# Computed maximum shift of a host atom and defect formation energy for a set of point defects in crystals that contain tin

For 8 point defects in crystals that contain tin, the maximum shift of a host atom and defect formation energy were calculated with PBE+D3(BJ) using GPAW, and the results are gathered in the following table.

| crystal | crystal structure | defect | max. shift of a host atom (Å) | defect formation energy (eV) |
|---|---|---|---|---|
| ZrSn2Se2S4 | P3m1 | S-on-Se antisite (next to 3 Sn), cell of 36 atoms | 0.028 | -0.3 |
| ZnSnSe2 | R3m | Sn-on-Se antisite (next to 3 Sn), cell of 28 atoms | 0.122 | 1.4 |
| SnSeS | P3m1 | F interstitial, cell of 25 atoms | 0.699 | -1.4 |
| CuSn3O4 | P4mm | Cu vacancy, cell of 31 atoms | 0.190 | 0.5 |
| TaSnSe4 | P2/m | Se vacancy (next to 2 Sn and 1 Ta), cell of 23 atoms | 0.474 | 1.1 |
| TiSnSe4 | P2/m | Sn-on-Se antisite (next to 2 Sn and 1 Ti), cell of 24 atoms | 0.496 | 0.4 |
| SnS2 | CdI2 type | Sn interstitial, cell of 28 atoms | 0.476 | 3.0 |
| Sn2TeS3 | P3m1 | S vacancy (site 3 of 3), cell of 23 atoms | 0.696 | 1.8 |

Of all the crystals listed, the Sn interstitial in SnS2 shows the highest defect formation energy (3.0 eV), while the lowest defect formation energy belongs to the F interstitial in SnSeS (-1.4 eV). The defect formation energy offers little guidance as to the maximum shift of a host atom here, since the two show no clear connection across the table. For the 5 crystals that contain selenium, the defect formation energy averages 0.2 eV, whereas for the remaining crystals it averages 1.8 eV. All defects are treated as neutral, with their energies given for the exchange of atoms with the pure elements.